## Point defects in crystals that contain germanium: maximum gap near the Fermi level, distance to the site's neighbours and change in volume per atom

The table below lists the maximum gap near the Fermi level, distance to the site's neighbours and change in volume per atom of 11 point defects in crystals that contain germanium, all calculated with rev-vdW-DF2 in VASP 6.6.1.

```
crystal     crystal structure                                             defect  max. gap near the Fermi level (eV)  mean distance to neighbours (Å)  change in volume (%)
GeSiC2                   Amm2                         Bi-doped, cell of 32 atoms                               0.766                            2.059                 -0.81
GeS                      Pnma                                           6.25% Li                               1.234                            2.425                 -0.62
GeSe                     Pnma                                           6.25% Al                               0.320                            2.457                 -0.98
Ge3SnTeSe3                 Pm                                            16.7% P                               0.520                            2.458                 -2.74
GeSnSe2                Pmc2_1  12.5% Sb, −0.5% biaxial strain in the (001) plane                               0.443                            2.737                 -0.22
Ge4TeSe2S                  Pm                         Bi-doped, cell of 32 atoms                               0.368                            2.842                  0.14
Ge2Sb2Te5               P-3m1                                           12.5% Cu                               0.349                            2.860                 -2.62
Ge8Se7S                    Pm                                           14.3% Br                               0.362                            2.926                 -1.38
Sc2Ge2Te5               P-3m1                         Ga-doped, cell of 36 atoms                               0.387                            3.000                 -0.38
Ge2BiAsTe5               P3m1                                              5% Br                               0.338                            3.115                 -0.28
GeBiSb3Te7               P3m1                                           14.3% Br                               0.217                            3.172                  0.95
```

Among the crystals listed, GeS with 6.25% Li has the largest maximum gap near the Fermi level, at 1.234 eV, while GeBiSb3Te7 with 14.3% Br has the smallest, at 0.217 eV. In general, the distance to the site's neighbours falls as the maximum gap near the Fermi level rises, though not in every case. Ga-doped Sc2Ge2Te5 and GeSe with 6.25% Al run counter to this tendency. Ga-doped Sc2Ge2Te5 has the larger maximum gap near the Fermi level of the two, 0.387 eV against 0.320 eV, but a larger distance to the site's neighbours, 3.000 Å against 2.457 Å. Averaged over the 6 crystals that contain tellurium, the maximum gap near the Fermi level is 0.363 eV. The remaining crystals average 0.625 eV.